# Density of states near the Fermi level and work function for a set of films with (001) faces

The table lists the density of states near the Fermi level and work function of 11 films with (001) faces, calculated with PBEsol in SIESTA.

```
crystal        crystal structure                     film  DOS within 0.2 eV of the Fermi level (states/eV per atom)  work function (eV)
CaYSi2(001)                    –    8 Å, Y at the surface                                                        0.5                3.03
CaSi(001)                      –   8 Å, Ca at the surface                                                        0.5                3.11
TiNiSi2(001)                   –  10 Å, Ti at the surface                                                        0.7                3.43
Al3CdAu4(001)                  –  12 Å, Cd at the surface                                                        0.3                3.66
In5Ag2(001)                 C2/m                   14.2 Å                                                        0.4                3.80
TiSi(001)                   Pnma                   19.9 Å                                                        0.6                3.87
In2Ag3(001)                    –  10 Å, In at the surface                                                        0.4                4.16
NiSi(001)                   Pnma                   13.8 Å                                                        0.4                4.29
Ni2SiGe(001)              P2_1/m                   11.3 Å                                                        0.4                4.34
Pd(001)                      fcc                   13.6 Å                                                        2.2                5.18
Cu3Pd(001)                     –  14 Å, Pd at the surface                                                        0.4                5.26
```

In this table, density of states near the Fermi level and work function show no clear relation. Cu3Pd(001) has the largest work function in the table, 5.26 eV. CaYSi2(001) has the smallest work function, 3.03 eV.